Below, the table shows the densities of states near the Fermi level of 12 crystals of three elements, as we calculate them with AM05 in SIESTA 5.4.2. We first relax all structures with PBE and then carry out the calculations on them. Unlike the other columns, the mean atomic mass is not a calculated result but follows from the formula.

| crystal | DOS within 0.2 eV of the Fermi level (states/eV per atom) | mean atomic mass (u) |
|---|---|---|
| Fe5Ni4Pt (Pmmm) | 0.65 | 70.91 |
| NaMnSb (P4/nmm) | 0.65 | 66.56 |
| ZrTi4N5 (R-3m) | 0.42 | 35.27 |
| YPt2Sn2 (I4/mmm) | 0.52 | 143.30 |
| Al2CuAg (R3m) | 0.29 | 56.34 |
| TiMoN2 (P3m1) | 0.55 | 42.96 |
| VW2N3 (R32) | 0.54 | 76.77 |
| TaVS5 (I4mm) | 0.59 | 56.03 |
| Ti3AlSi (Pm-3m) | 0.83 | 39.73 |
| ZrHf4N5 (R-3m) | 0.31 | 87.52 |
| TiVSi4 (Amm2) | 0.53 | 35.19 |
| MgNi3C (Pm-3m) | 0.89 | 42.48 |

Of all the crystals here, MgNi3C shows the highest density of states near the Fermi level, at 0.89 states/eV per atom, while Al2CuAg shows the lowest density of states near the Fermi level, at 0.29 states/eV per atom. For this set of crystals, knowing the mean atomic mass tells us little about the density of states near the Fermi level. The mean atomic mass is almost the same for Al2CuAg (56.34 u) and TaVS5 (56.03 u). Their densities of states near the Fermi level, 0.29 states/eV per atom and 0.59 states/eV per atom, are clearly different.